**Formation energy and minimum direct gap for a set of crystals of space group I4_1/a that contain oxygen**

For 8 crystals of space group I4_1/a that contain oxygen, the formation energy and minimum direct gap were calculated with Quantum ESPRESSO 7.5 at the PBE level and are given in the table. The column of mean atomic mass is derived from the formula of each crystal rather than calculated.

<table>
<tr><th>crystal</th><th>formation energy (eV/atom)</th><th>mean atomic mass (u)</th><th>minimum direct gap (eV)</th></tr>
<tr><td>AgReO4</td><td>-1.282</td><td>60</td><td>2.52</td></tr>
<tr><td>TaBiO4</td><td>-2.176</td><td>76</td><td>3.65</td></tr>
<tr><td>ZrGeO4</td><td>-2.528</td><td>38</td><td>3.87</td></tr>
<tr><td>CaMoO4</td><td>-2.562</td><td>33</td><td>3.38</td></tr>
<tr><td>SrMoO4</td><td>-2.592</td><td>41</td><td>3.71</td></tr>
<tr><td>ScNbO4</td><td>-3.044</td><td>34</td><td>3.58</td></tr>
<tr><td>LaNbO4</td><td>-3.169</td><td>49</td><td>4.24</td></tr>
<tr><td>YNbO4</td><td>-3.185</td><td>41</td><td>4.01</td></tr>
</table>

The largest minimum direct gap in the table is that of LaNbO4, 4.24 eV, and the smallest is that of AgReO4, 2.52 eV. For most crystals in the table, a larger minimum direct gap corresponds to a lower formation energy.

ZrGeO4 has a larger minimum direct gap than ScNbO4 (3.87 eV against 3.58 eV), but its formation energy is higher (-2.528 eV/atom against -3.044 eV/atom). For ScNbO4 3.58 eV, YNbO4 4.01 eV, LaNbO4 4.24 eV, where only one element changes down its group, the minimum direct gap becomes larger at every step. Separating the 3 crystals that contain niobium from the others gives mean minimum direct gaps of 3.94 eV and 3.43 eV, respectively.